Crystals that contain indium: minimum optical phonon frequency and maximum zone-centre phonon frequency without LO shift

For 11 crystals that contain indium, the table gives the minimum optical phonon frequency and maximum zone-centre phonon frequency without LO shift, as calculated with WC in Quantum ESPRESSO 7.5. The mean atomic mass follows directly from the formula and was not calculated.

| crystal | structure | min. optical phonon at Γ (cm⁻¹) | max. phonon at Γ, no LO shift (cm⁻¹) | mean atomic mass (u) |
|---|---|---|---|---|
| Sc3InN4 | Pm-3m | 158.20 | 529.46 | 38 |
| ScInN2 | P4/mmm | 150.04 | 508.14 | 47 |
| GaInN2 | P3m1 | 104.44 | 644.42 | 53 |
| InN | wurtzite | 83.28 | 559.47 | 64 |
| AlInAs2 | P-4m2 | 70.37 | 346.41 | 73 |
| KGaIn2 | F-43m | 72.05 | 168.74 | 85 |
| InAs | wurtzite | 37.49 | 211.31 | 95 |
| InAlSb2 | P-4m2 | 47.79 | 308.05 | 96 |
| ZnIn2 | fluorite | 102.77 | 137.22 | 98 |
| AlInBiAs | R3m | 35.87 | 341.25 | 106 |
| InSb | wurtzite | 26.89 | 175.10 | 118 |

Sc3InN4 has the highest minimum optical phonon frequency in the table, 158.20 cm⁻¹, and InSb the lowest, 26.89 cm⁻¹. Crystals with a higher minimum optical phonon frequency mostly have a lower mean atomic mass. Counterexample: ZnIn2 and AlInAs2. Minimum optical phonon frequency: 102.77 cm⁻¹ and 70.37 cm⁻¹. Mean atomic mass: 98 u and 73 u. So ZnIn2 has the higher minimum optical phonon frequency and yet the higher mean atomic mass.